Calculations with r2SCAN, carried out in VASP, provide the densities of states near the Fermi level of the 10 crystals of space group P3m1 that contain carbon listed in the table below. Prior to these calculations, the crystal structures were relaxed with PBEsol. Whereas the other quantities were calculated, the mean atomic mass is fixed by the chemical formula.

```
crystal     mean atomic mass (u)  DOS within 0.2 eV of the Fermi level (states/eV per atom)
Ti3Al3C4                      27                                                      0.468
TaSi4C5                       35                                                      0.216
Si3Sn2C3                      45                                                      0.190
AlWCO                         60                                                      0.409
HfCrCN                        64                                                      0.391
TaSi2Ge2C                     66                                                      0.312
Si2SnPbC2                     68                                                      0.293
HfMoCN                        75                                                      0.349
HfWCN                         97                                                      0.359
Ta4Ge2SnC3                   102                                                      0.452
```

Of the crystals in the table, Ti3Al3C4 has the highest density of states near the Fermi level (0.468 states/eV per atom) and Si3Sn2C3 the lowest (0.190 states/eV per atom). The density of states near the Fermi level does not appear to follow the mean atomic mass in any consistent way across this set of crystals. Averaged over the 4 crystals that contain silicon, the density of states near the Fermi level is 0.253 states/eV per atom. For the others, the mean is 0.405 states/eV per atom. In the sequence HfCrCN 0.391 states/eV per atom, HfMoCN 0.349 states/eV per atom, HfWCN 0.359 states/eV per atom, where only one element changes down a group, the density of states near the Fermi level rises at some steps and falls at others.